Calculated with HSEsol in VASP 6.6.1, the gap between filled and empty levels and maximum atomic spin moment of 9 point defects in crystals that contain oxygen are collected in the table below. Before these calculations, all structures were relaxed with PBEsol.

| crystal | crystal structure | defect | gap between filled and empty levels (eV) | max. spin moment of an atom (μB) |
|---|---|---|---|---|
| TaNbO5 | Pmc2_1 | Hf-doped, cell of 28 atoms | 0.000 | 0.137 |
| LaYO3 | P-3m1 | 16.7% Ba | 0.000 | 0.155 |
| Ta2O5 | Pmmn | 25% Hf | 0.000 | 0.345 |
| GeO2 | P3_221 | 16.7% Al | 0.711 | 0.355 |
| TiO2 | P3_121 | Cl-doped, cell of 27 atoms | 0.412 | 0.574 |
| ZrHf3O8 | Amm2 | Nb-doped, cell of 24 atoms | 1.596 | 0.772 |
| MgZnO2 | P3m1 | Cu-doped, cell of 36 atoms | 2.729 | 0.779 |
| ZnO | P4_2/mnm | 25% Cu | 1.464 | 0.806 |
| NaMnO2 | P-1 | Mn vacancy, cell of 31 atoms | 0.398 | 3.715 |

A similar maximum atomic spin moment does not imply a similar gap between filled and empty levels: Nb-doped ZrHf3O8 and Cu-doped MgZnO2 have 0.772 μB and 0.779 μB, but 1.596 eV and 2.729 eV. Where the maximum atomic spin moment is larger, the gap between filled and empty levels tends to be larger too. Not every pair follows this. For the Mn vacancy in NaMnO2, the maximum atomic spin moment is larger than for Nb-doped ZrHf3O8 (3.715 μB against 0.772 μB), but the gap between filled and empty levels is smaller (0.398 eV against 1.596 eV).